Below are 12 point defects in crystals that contain oxygen. Their maximum atomic spin moment and maximum gap near the Fermi level were calculated with PBE+U. The program was SIESTA 5.4.2. These calculations start from structures relaxed with PBEsol.

| crystal | crystal structure | defect | max. spin moment of an atom (μB) | max. gap near the Fermi level (eV) |
|---|---|---|---|---|
| Ba2SrTi3O9 | Amm2 | Ti vacancy (site 1 of 3), cell of 29 atoms | 0.42 | 2.87 |
| BaTiO3 | P4mm | Ti vacancy, cell of 39 atoms | 0.53 | 2.46 |
| NbVO5 | Cc | 3.33% N | 0.65 | 1.01 |
| Fe3PO7 | R3m | Cu interstitial, cell of 34 atoms | 4.26 | 1.07 |
| AlGaO3 | Cm | Ti-doped, cell of 30 atoms | 0.89 | 2.22 |
| Zn3CdO4 | Pm | Cu-doped, cell of 32 atoms | 0.73 | 0.44 |
| ZrHfTi2O8 | Pm | Sb-doped, cell of 24 atoms | 0.32 | 1.90 |
| BaSrTi2O6 | P4mm | O vacancy (site 4 of 4), cell of 29 atoms | 0.43 | 1.43 |
| LaScO3 | Pnma | 12.5% Ti | 0.82 | 2.27 |
| MgZnCdO3 | P3m1 | Cu-doped, cell of 24 atoms | 0.67 | 1.02 |
| NiO | R-3m | Cr-doped, cell of 28 atoms | 3.25 | 2.55 |
| Li2MnSiO4 | I-42m | O vacancy (site 2 of 2), cell of 31 atoms | 4.72 | 2.78 |

For these crystals, knowing the maximum atomic spin moment does not help to guess the maximum gap near the Fermi level. The O vacancy in Li2MnSiO4 has the largest maximum atomic spin moment, with 4.72 μB. Sb-doped ZrHfTi2O8 has the smallest, with 0.32 μB.